The table below gives the electronic permittivity, static permittivity and longitudinal speed of sound of 13 crystals of space group C2/m that contain oxygen, calculated with PBE in VASP 6.6.1. The mean atomic mass in the table is not a calculated result. It follows directly from the chemical formula.

| crystal | electronic relative permittivity | static relative permittivity | longitudinal speed of sound (km/s) | mean atomic mass (u) |
|---|---|---|---|---|
| Zr3GeO8 | 5.07 | 61 | 7.7 | 40 |
| Sr2ScTaO6 | 4.68 | 41 | 6.4 | 50 |
| NaLi2Rh3O6 | 7.13 | 35 | 5.7 | 37 |
| Na2LiRh3O6 | 6.93 | 25 | 5.8 | 38 |
| NaZr2BiO6 | 4.12 | 17 | 4.2 | 51 |
| Mg4ZrSiO8 | 3.44 | 16 | 8.1 | 25 |
| ZnSiO3 | 3.75 | 15 | 7.2 | 28 |
| Mg4HfSiO8 | 3.36 | 14 | 7.3 | 31 |
| Mg4ZnO5 | 3.52 | 13 | 8.4 | 24 |
| ScAlCu2O4 | 5.79 | 12 | 6.9 | 33 |
| Mg4SiGeO8 | 3.24 | 11 | 8.3 | 23 |
| MgHfO3 | 3.62 | 10 | 4.8 | 50 |
| Mg4SiSnO8 | 3.31 | 10 | 7.8 | 27 |

As a rule, the crystals with a higher mean atomic mass have a lower longitudinal speed of sound, though the rule is not strict. Zr3GeO8 and ScAlCu2O4 run against this: Zr3GeO8 has the higher mean atomic mass (40 u against 33 u), yet its longitudinal speed of sound is higher (7.7 km/s against 6.9 km/s). Sr2ScTaO6 and NaLi2Rh3O6 form another exception. Sr2ScTaO6 has the higher mean atomic mass (50 u against 37 u), yet its longitudinal speed of sound is higher, with 6.4 km/s compared with 5.7 km/s for NaLi2Rh3O6. If we split the table, the 3 crystals that contain sodium average 5.2 km/s in longitudinal speed of sound, and the rest average 7.3 km/s.